# Lattice parameter c, density and mean nearest-neighbour distance for a set of crystals of the WC type

The table lists the lattice parameter c, density and mean nearest-neighbour distance of 19 crystals of the WC type, calculated with SevenNet-l3i5 in SevenNet. Unlike the other columns, the mean atomic mass was derived from the formula.

| crystal | mean atomic mass (u) | c (Å) | density (g/cm³) | mean nearest-neighbour distance (Å) |
|---|---|---|---|---|
| AlCu | 45.3 | 4.124 | 5.58 | 2.6013 |
| WN | 98.9 | 2.909 | 15.81 | 2.2058 |
| GaP | 50.3 | 3.223 | 4.84 | 2.5928 |
| TaP | 106.0 | 3.345 | 11.02 | 2.5436 |
| TiS | 40.0 | 3.224 | 4.45 | 2.4813 |
| HfSe | 128.7 | 3.648 | 10.92 | 2.7307 |
| TiCo | 53.4 | 3.643 | 6.52 | 2.4882 |
| SnTe | 123.2 | 4.079 | 6.23 | 3.2180 |
| ScN | 29.5 | 2.827 | 4.16 | 2.2806 |
| PtRu | 148.1 | 4.352 | 16.55 | 2.7133 |
| CoIr | 125.6 | 4.104 | 16.41 | 2.5678 |
| PtMo | 145.5 | 4.514 | 15.51 | 2.7843 |
| WP | 107.4 | 3.190 | 12.33 | 2.4566 |
| TiCu | 55.7 | 4.492 | 6.20 | 2.7568 |
| InP | 72.9 | 3.448 | 5.45 | 2.8154 |
| TiAg | 77.9 | 4.987 | 7.24 | 2.8758 |
| CrC | 32.0 | 2.625 | 6.38 | 2.0406 |
| FeNi | 57.3 | 4.119 | 8.47 | 2.5087 |
| CoPd | 82.7 | 4.282 | 10.17 | 2.6477 |

Crystals with a larger mean nearest-neighbour distance tend to have a larger lattice parameter c, although not without exception. Compared with AlCu, InP has a larger mean nearest-neighbour distance (2.8154 Å against 2.6013 Å) and nevertheless a smaller lattice parameter c (3.448 Å against 4.124 Å).